The following table gives calculated c-axis phonon-limited electron mobility at 300 K, formation energy and mean nearest-neighbour distance for 11 crystals of space group P3m1. The calculations used r2SCAN and were carried out with VASP 6.6.1. For the mobility, the bands were fitted to HSE06 in VASP, and the electron–phonon couplings come from a GGA in Quantum ESPRESSO.

```
crystal,c-axis phonon-limited electron mobility at 300 K (cm²/(V s)),formation energy (eV/atom),mean nearest-neighbour distance (Å)
AlB2N3,459.8,-1.1186,1.593
AlSiCN,475.2,-0.9874,1.846
GaSiCN,1047.9,-0.5579,1.854
InSiCN,1142.6,-0.1972,1.895
GaAl3N4,681.8,-1.4331,1.899
ZrZnN2,1.7,-1.1677,2.038
Y2AlInN4,296.0,-1.1797,2.088
AlGa2As3,5174.8,-0.5153,2.454
AlIn2P3,1848.6,-0.4686,2.454
YAgSe2,17.4,-1.4260,2.677
AlIn2Sb3,15802.8,-0.2332,2.752
```

Across the table, the c-axis phonon-limited electron mobility at 300 K mostly rises with the formation energy, though not in every case. The tendency does not hold for ZrZnN2 and GaAl3N4. Although the formation energy of ZrZnN2 is higher (-1.1677 eV/atom compared with -1.4331 eV/atom), its c-axis phonon-limited electron mobility at 300 K, 1.7 cm²/(V s), is lower than that of GaAl3N4, 681.8 cm²/(V s). For the 7 crystals that contain nitrogen, the c-axis phonon-limited electron mobility at 300 K averages 586.4 cm²/(V s). The other crystals average 5710.9 cm²/(V s).